For this exercise we calculated the formation energy, mean nearest-neighbour distance and minimum direct gap of 7 crystals of space group R-3m with TPSS, using VASP 6.6.1, and collected the results in the table. The column with the mean atomic mass comes straight from the formula, not from the calculations.

| crystal | formation energy (eV/atom) | mean nearest-neighbour distance (Å) | minimum direct gap (eV) | mean atomic mass (u) |
|---|---|---|---|---|
| GaInN2 | 0.1042 | 2.2044 | 0.729 | 53.1 |
| KBiS2 | −0.8489 | 2.9526 | 1.901 | 78.0 |
| CuPF4 | −1.2430 | 1.8886 | 0.685 | 28.4 |
| CuAsF4 | −1.4098 | 2.1113 | 0.803 | 35.7 |
| CuSbF4 | −1.6455 | 2.2451 | 1.065 | 43.5 |
| CuBiF4 | −1.7634 | 2.3317 | 0.819 | 58.1 |
| KYS2 | −1.9902 | 2.8797 | 3.176 | 48.0 |

Of the crystals in the table, KBiS2 has the largest mean nearest-neighbour distance, 2.9526 Å, and CuPF4 has the smallest, 1.8886 Å. In most cases, the crystal with the larger mean nearest-neighbour distance also has the larger minimum direct gap. Compare GaInN2 with CuAsF4. Although GaInN2 has the larger mean nearest-neighbour distance of the two (2.2044 Å against 2.1113 Å), its minimum direct gap of 0.729 eV is smaller than the 0.803 eV of CuAsF4. Consider CuPF4 1.8886 Å, CuAsF4 2.1113 Å, CuSbF4 2.2451 Å, CuBiF4 2.3317 Å. Only one element changes, down a group, and the mean nearest-neighbour distance goes up at every step.